# Calculated mean nearest-neighbour distance and density for crystals of two elements

For 13 crystals of two elements, the mean nearest-neighbour distance and density were calculated with PBE using VASP 6.6.1, and the results are collected in the table below. The mean atomic mass listed here requires no calculation beyond averaging the atomic masses in the formula.

```
crystal	structure	mean atomic mass (u)	mean nearest-neighbour distance (Å)	density (g/cm³)
TiO2	Fd-3m	26.6	1.819	1.8
Si3Ge	Cmcm	39.2	2.386	3.1
Ga2S3	R-3c	47.1	2.413	4.2
ScFe2	cubic Laves	52.2	2.600	6.2
PtSi4	P4/nbm	61.5	2.507	6.7
MgCd	CsCl type	68.4	3.040	5.2
GeSe2	I-42d	76.9	2.402	4.3
Fe3Re	P6_3/mmc	88.4	2.490	13.0
Fe3Pt	Cu3Au type	90.7	2.642	11.5
Rb5Ag3	P3m1	93.9	3.524	2.6
NaPb	P4/mmm	115.1	3.435	6.6
LuZr	WC type	133.1	3.276	8.6
RhBi	NiAs type	155.9	2.804	12.0
```

In terms of mean nearest-neighbour distance, Rb5Ag3 (3.524 Å) and TiO2 (1.819 Å) mark the two ends of the range. There is a general tendency for the mean nearest-neighbour distance to be larger where the mean atomic mass is higher, although the pattern is not strict. An exception is GeSe2 compared with ScFe2: although the mean atomic mass of GeSe2 is higher (76.9 u against 52.2 u), its mean nearest-neighbour distance is smaller (2.402 Å against 2.600 Å).